### Crystals that contain iron and their calculated density and volume per atom

Calculations with revPBE in the unnamed plane-wave code give the density and volume per atom listed below for 9 crystals that contain iron.

```
crystal       structure  density (g/cm³)  volume per atom (Å³)
Fe4Ni3PdB8           Cm            7.369                  8.34
FeIr3        Cu3Au type           18.535                 14.17
Sc2Fe3Ru3C2       P-4m2            7.650                 12.69
FeCoB2           Pmn2_1            7.089                  7.99
Fe4NiPd3B8           Cm            7.976                  8.95
Lu2Fe3Si5          Ibam            7.486                 14.59
FeNiB2           Pmn2_1            7.046                  8.02
FePdB2           Pmn2_1            8.266                  9.23
FeAu7             Im-3m           16.684                 17.85
```

The highest density in the table belongs to FeIr3, at 18.535 g/cm³, and the lowest to FeNiB2, at 7.046 g/cm³. In most cases, the crystals with a higher density are also those with a larger volume per atom.

The tendency does not hold for every pair. For FePdB2, the density is higher than for Lu2Fe3Si5 (8.266 g/cm³ and 7.486 g/cm³), but the volume per atom is smaller (9.23 Å³ and 14.59 Å³). Density equals the mean atomic mass over the volume per atom. If the mass is given in u and the volume in Å³, the quotient times 1.6605 is the density in g/cm³. The mean density is 7.549 g/cm³ for the 5 crystals that contain boron and 12.589 g/cm³ for the others.